Densities of crystals of space group Pn-3m

Below are densities of 18 crystals of space group Pn-3m. We calculated them with SIESTA at the PBEsol level. Note on the mass column: these values come from the formulas, not from the calculations.

```
crystal  mean atomic mass (u)  density (g/cm³)
Li2O                       10              1.4
SiC2N4                     15              1.2
Mg3P2                      27              2.0
Cu2O3                      35              5.8
Mg3As2                     45              3.1
Cu2O                       48              6.2
Zn3P2                      52              4.7
Ag2O3                      53              6.9
Mg3Sb2                     63              3.6
Cu2Se                      69              4.8
Ag2O                       77              7.3
In2O                       82              6.3
Zn3Sb2                     88              6.1
Cd3As2                     97              6.4
Ag2Se                      98              5.4
In2Se                     103              3.4
Hg2O                      139             10.7
Au2S                      142              9.7
```

The highest density in the table belongs to Hg2O, at 10.7 g/cm³. The lowest belongs to SiC2N4, at 1.2 g/cm³. The mean atomic mass tends to follow the density. Higher values of one mostly come with higher values of the other. The tendency does not hold for Ag2O3 compared with In2Se. Ag2O3 has the higher density, 6.9 g/cm³ against 3.4 g/cm³. Its mean atomic mass of 53 u is still lower than the 103 u of In2Se. The atoms of In2Se are heavier than those of Ag2O3. Even so, In2Se is less dense. Each atom of In2Se takes up 50.766 Å³, while each atom of Ag2O3 takes up 12.676 Å³. The larger volume per atom fully accounts for the lower density. The series Mg3P2 2.0 g/cm³, Mg3As2 3.1 g/cm³, Mg3Sb2 3.6 g/cm³ changes one element down a group. The density goes up with every step. 3 crystals in the table contain magnesium. Their mean density is 2.9 g/cm³, compared with 5.8 g/cm³ for the remaining ones.